Table of band gap, density and lattice parameter a for crystals of space group Pmn2_1 that contain bromine

For 7 crystals of space group Pmn2_1 that contain bromine, the band gap, density and lattice parameter a were calculated with PBE+D3(BJ) in VASP 6.6.1 and are given below. Mean atomic masses are taken from the chemical formula, not calculated.

<table>
<tr><th>crystal</th><th>band gap (eV)</th><th>density (g/cm³)</th><th>mean atomic mass (u)</th><th>a (Å)</th></tr>
<tr><td>Bi2S2BrCl</td><td>1.86</td><td>6.3</td><td>99.57</td><td>4.022</td></tr>
<tr><td>BiSbS2Br2</td><td>1.70</td><td>5.8</td><td>92.44</td><td>3.977</td></tr>
<tr><td>Sb2S2IBr</td><td>1.70</td><td>5.2</td><td>85.74</td><td>3.995</td></tr>
<tr><td>In2PBr</td><td>0.25</td><td>4.8</td><td>85.13</td><td>3.857</td></tr>
<tr><td>AgSbBr2F2</td><td>1.95</td><td>5.5</td><td>71.24</td><td>4.056</td></tr>
<tr><td>CuSbBr2F2</td><td>0.88</td><td>5.3</td><td>63.85</td><td>3.849</td></tr>
<tr><td>LiSbBr2F2</td><td>2.76</td><td>4.6</td><td>54.42</td><td>3.914</td></tr>
</table>

Where the mean atomic mass is higher, the density is usually higher too. Sb2S2IBr has a higher mean atomic mass than AgSbBr2F2, 85.74 u against 71.24 u, but a lower density, 5.2 g/cm³ against 5.5 g/cm³. This runs against the trend. Volume per atom: 27.44 Å³ for Sb2S2IBr, 21.70 Å³ for AgSbBr2F2. This difference is large enough that Sb2S2IBr is less dense even though its atoms are heavier. A further exception: In2PBr has the higher mean atomic mass (85.13 u against 63.85 u for CuSbBr2F2), yet its density is lower (4.8 g/cm³ against 5.3 g/cm³). In2PBr has the heavier atoms but is the less dense of the two, because they take up more room: 29.56 Å³ per atom against 20.01 Å³ for CuSbBr2F2. Splitting the table into the 3 crystals that contain sulfur and the rest gives mean densities of 5.8 g/cm³ and 5.0 g/cm³. In the table, LiSbBr2F2 has the lowest density, 4.6 g/cm³, and Bi2S2BrCl the highest, 6.3 g/cm³. Compared with measurement, PBE+D3(BJ) band gaps are usually too small. Not all of these crystals are necessarily accessible in practice. Some have so far only been computed.